We calculated the electron affinity, ionisation energy and band gap of 16 films that contain tellurium with revTPSS, using VASP. The results are given in the table. The structures used here had been relaxed with PBEsol.

| crystal | crystal structure | film | electron affinity (eV) | ionisation energy (eV) | band gap (eV) |
|---|---|---|---|---|---|
| GeSn2Te2Se(11-20) | P3m1 | 6.4 Å | 4.163 | 4.5 | 0.3 |
| Hg5Te3Se2(110) | – | 12 Å, Se at the surface | 4.753 | 5.1 | 0.3 |
| Ge5Te2Se2S(010) | Cm | 8.0 Å | 4.207 | 4.7 | 0.5 |
| Sn2TeSe(11-20) | R-3m | 8.7 Å | 3.950 | 4.5 | 0.6 |
| Ge2TeS(11-20) | R3m | 4.0 Å | 3.933 | 4.9 | 1.0 |
| In2TeS(100) | Pmn2_1 | 8.4 Å | 4.330 | 5.3 | 1.0 |
| CdHgTeSe(11-20) | R3m | 8.9 Å | 4.113 | 5.3 | 1.2 |
| Cd3Te2S(10-10) | – | 12 Å, S at the surface | 4.227 | 5.5 | 1.3 |
| Pb2TeSe(11-20) | R-3m | 4.4 Å | 3.351 | 4.8 | 1.4 |
| CdTe(10-10) | – | 12 Å, Te at the surface | 3.831 | 5.3 | 1.5 |
| Cd2TeSe(11-20) | R3m | 8.9 Å | 3.973 | 5.5 | 1.5 |
| ZnBe3Cd2Te3Se3(10-10) | P31m | 18.3 Å | 3.586 | 5.4 | 1.8 |
| Zn2TeSe(110) | – | 8 Å, Te at the surface | 3.163 | 5.1 | 1.9 |
| MgHgTeSe(11-20) | P3m1 | 4.4 Å | 3.591 | 5.9 | 2.3 |
| Cs2TeCl6(111) | Fm-3m | 18.1 Å | 3.246 | 6.0 | 2.8 |
| Zn2TeS(11-20) | R3m | 4.0 Å | 2.857 | 5.7 | 2.9 |

In general, a larger electron affinity goes with a smaller band gap, with some exceptions. Cd3Te2S(10-10) and Sn2TeSe(11-20) go against this tendency. The electron affinity of Cd3Te2S(10-10) is larger (4.227 eV against 3.950 eV), yet its band gap is larger (1.3 eV against 0.6 eV). A second deviation occurs for In2TeS(100) and GeSn2Te2Se(11-20). Although the electron affinity of In2TeS(100) is larger (4.330 eV against 4.163 eV), its band gap is larger (1.0 eV against 0.3 eV).